## Crystals that contain sulfur compared by formation energy, density and mean nearest-neighbour distance

For 9 crystals that contain sulfur, the table gives formation energy, density and mean nearest-neighbour distance. Everything in it was computed with rev-vdW-DF2 in VASP. The mean atomic mass isn't a calculated result. It follows directly from the formula.

| crystal | formation energy (eV/atom) | density (g/cm³) | mean nearest-neighbour distance (Å) | mean atomic mass (u) |
|---|---|---|---|---|
| Ni2SeS (P3m1) | -0.30 | 5.71 | 2.2255 | 57.1 |
| VPtS4 (P2/m) | -0.65 | 5.74 | 2.3830 | 62.4 |
| CuS (rock salt) | -0.22 | 5.51 | 2.4332 | 47.8 |
| Pt3Se5S (P3m1) | -0.39 | 9.32 | 2.5155 | 112.5 |
| Ca2Si2Te3S3 (C2/m) | -0.83 | 4.16 | 2.5436 | 61.5 |
| CdPbS2 (P-6m2) | -0.38 | 5.06 | 2.5999 | 95.9 |
| Sc2GeTe2S2 (R3m) | -0.55 | 4.35 | 2.6226 | 68.8 |
| Nb2W2Te7S (Cm) | -0.33 | 8.13 | 2.6752 | 123.2 |
| ZrReTe2S2 (P-6m2) | -0.44 | 7.29 | 2.6816 | 99.5 |

As a rule, a larger mean nearest-neighbour distance goes along with a higher mean atomic mass in this table, though it doesn't hold for every pair. One exception is Sc2GeTe2S2 compared with Pt3Se5S: the mean nearest-neighbour distance of Sc2GeTe2S2 is larger (2.6226 Å against 2.5155 Å), but its mean atomic mass is lower, at 68.8 u against 112.5 u. The mean nearest-neighbour distance ranges from 2.2255 Å for Ni2SeS up to 2.6816 Å for ZrReTe2S2. These results don't settle whether all of the crystals can be made. Some are known only from calculations.